# Values of ionisation energy and minimum direct gap for films with (010) faces

We calculated ionisation energy and minimum direct gap for 14 films with (010) faces. The method was rev-vdW-DF2 and the program was CP2K 2026.2. The results are collected in the table below. A different method, r2SCAN, was used to relax the structures first.

```
crystal         crystal structure    film  ionisation energy (eV)  minimum direct gap (eV)
Y2Si2O7(010)               P2_1/c  10.8 Å                    6.61                    4.017
MgSiN2(010)                Pna2_1   6.5 Å                    5.66                    2.971
LiInSe2(010)               Pna2_1   8.4 Å                    6.15                    1.840
BaTiAg2S4(010)               I222   3.5 Å                    5.88                    1.801
Al2GaAsP2(010)               Imm2   7.8 Å                    5.63                    1.731
GaAlN2(010)                    Cm   4.7 Å                    5.58                    1.572
AlGa3PN3(010)                  Cm   6.7 Å                    5.53                    1.550
TaTlS3(010)                  Pnma   5.2 Å                    6.32                    1.280
Sc3In2N5(010)                Immm   6.8 Å                    4.26                    1.237
Al4GaSb5(010)                Imm2  10.9 Å                    4.86                    1.138
ScAl5N6(010)                 C2/m   8.8 Å                    4.83                    0.815
Sr3As4(010)                  Fdd2   8.9 Å                    3.43                    0.738
GaIn2AsP2(010)               Imm2  18.4 Å                    5.08                    0.644
RuPSe(010)                 P2_1/c   5.9 Å                    5.08                    0.284
```

For most crystals here, the ionisation energy and the minimum direct gap change in the same direction. A higher ionisation energy usually comes with a larger minimum direct gap. GaIn2AsP2(010) and Sc3In2N5(010) go against this tendency. GaIn2AsP2(010) has the higher ionisation energy of the two (5.08 eV and 4.26 eV), but its minimum direct gap of 0.644 eV is smaller than that of Sc3In2N5(010), which is 1.237 eV. The minimum direct gap is largest for Y2Si2O7(010) (4.017 eV) and smallest for RuPSe(010) (0.284 eV).